In the following table, 9 crystals of two elements are compared by their density and elastic constant C44, as calculated with rev-vdW-DF2 in CP2K 2026.2. No calculation is involved in the mean atomic mass, which is obtained from the formula of each crystal.

| crystal | density (g/cm³) | C44 (GPa) | mean atomic mass (u) |
|---|---|---|---|
| PtPb (NiAs type) | 14.184 | 35 | 201 |
| InSb (zinc blende) | 5.367 | 22 | 118 |
| CsSr4 (R-3m) | 2.666 | 3 | 97 |
| GaRu (CsCl type) | 10.219 | 108 | 85 |
| SnS2 (CdI2 type) | 4.365 | 13 | 61 |
| Sn3N4 (I-43d) | 6.336 | 79 | 59 |
| ZrC (rock salt) | 6.650 | 155 | 52 |
| LaH2 (fluorite) | 5.213 | 49 | 47 |
| KH (rock salt) | 1.493 | 11 | 20 |

Among these crystals, ZrC shows the highest elastic constant C44 (155 GPa), while CsSr4 shows the lowest (3 GPa). Across the table, the density is usually higher where the elastic constant C44 is higher. Compared with PtPb, Sn3N4 has a higher elastic constant C44 (79 GPa versus 35 GPa) but a lower density (6.336 g/cm³ versus 14.184 g/cm³), contrary to the general pattern.